Using VASP 6.6.1 at the PBE level, we have calculated the change in volume per atom, density of states near the Fermi level and distance to the site's neighbours of 10 point defects in crystals that contain carbon, and the table below sets them side by side.

```
crystal	crystal structure	defect	change in volume (%)	DOS within 0.4 eV of the Fermi level (states/eV per atom)	mean distance to neighbours (Å)
Si2GeC	P3m1	Sb-doped, cell of 36 atoms	3.588	0.2	2.514
TaNbC2	P-6m2	S-doped, cell of 32 atoms	2.590	0.4	2.357
Si5GeSnC5	P3m1	20% B	1.946	0.2	2.130
Hf5C2N3	R-3m	B-doped, cell of 30 atoms	1.247	0.2	2.327
Ta4WC5	R-3m	O-doped, cell of 40 atoms	0.233	0.4	2.356
Si5Ge3SnC3	P3m1	6.67% Al	0.188	0.1	1.974
GeSn2C	P-4m2	12.5% N	0.156	0.2	2.336
Ti3WCN	Imm2	20% Mo	-0.004	0.5	2.072
WSi2C3	P3m1	N-doped, cell of 48 atoms	-0.480	0.3	1.928
HfTaC2	R-3m	25% W	-1.030	0.3	2.231
```

The change in volume per atom is largest for Sb-doped Si2GeC, where it reaches 3.588 %, and smallest for HfTaC2 with 25% W, where it comes to -1.030 %. The table suggests that the change in volume per atom generally follows the distance to the site's neighbours: crystals whose distance to the site's neighbours is larger mostly have a change in volume per atom that is larger too. Looking closely, GeSn2C with 12.5% N and Si5GeSnC5 with 20% B do not fit the pattern. The distance to the site's neighbours is 2.336 Å for GeSn2C with 12.5% N and 2.130 Å for Si5GeSnC5 with 20% B, while the change in volume per atom is 0.156 % for GeSn2C with 12.5% N and 1.946 % for Si5GeSnC5 with 20% B, so the change in volume per atom of GeSn2C with 12.5% N is smaller. Another case of this kind is HfTaC2 with 25% W set beside Si5Ge3SnC3 with 6.67% Al: the distance to the site's neighbours of HfTaC2 with 25% W is larger (2.231 Å versus 1.974 Å), whereas its change in volume per atom is smaller, -1.030 % against 0.188 % for Si5Ge3SnC3 with 6.67% Al. For the 3 crystals that contain tungsten, the mean change in volume per atom is -0.084 %, and for all the others it is 1.241 %. The crystals S-doped TaNbC2 and O-doped Ta4WC5 have nearly the same distance to the site's neighbours, 2.357 Å and 2.356 Å, yet their change in volume per atom differs clearly, at 2.590 % for S-doped TaNbC2 and 0.233 % for O-doped Ta4WC5.